## Films with (10-10) faces: density of states near the Fermi level, surface energy and work function

The table lists density of states near the Fermi level, surface energy and work function for 9 films with (10-10) faces. All values were calculated with LDA in GPAW.

| crystal | crystal structure | film | DOS within 0.2 eV of the Fermi level (states/eV per atom) | surface energy (J/m²) | work function (eV) |
|---|---|---|---|---|---|
| Zr2HfN3(10-10) | P-3m1 | 5.5 Å | 0.5 | 3.1 | 4.02 |
| YTaC2(10-10) | R-3m | 4.7 Å | 0.8 | 3.7 | 4.17 |
| Nb2GaC(10-10) | P6_3/mmc | 10.7 Å | 0.5 | 3.2 | 4.30 |
| WMo2(10-10) | CdI2 type | 3.8 Å | 1.1 | 3.4 | 4.37 |
| CuSn(10-10) | NiAs type | 7.1 Å | 0.5 | 1.1 | 4.43 |
| TaMoN2(10-10) | P-3m1 | 7.4 Å | 0.4 | 2.5 | 4.66 |
| NiCu(10-10) | R-3m | 5.6 Å | 1.3 | 2.6 | 5.18 |
| TaGeC2(10-10) | P6_3mc | 5.6 Å | 0.2 | 1.9 | 5.19 |
| Ag2F(10-10) | CdI2 type | 12.5 Å | 0.1 | 0.9 | 5.34 |

The surface energy spans from 0.9 J/m² for Ag2F(10-10) to 3.7 J/m² for YTaC2(10-10). The trend is negative. A higher surface energy usually comes with a smaller work function. Compare WMo2(10-10) with Zr2HfN3(10-10). The surface energy of WMo2(10-10) is higher, at 3.4 J/m² against 3.1 J/m². The work function of WMo2(10-10) is larger, at 4.37 eV against 4.02 eV. This breaks the trend.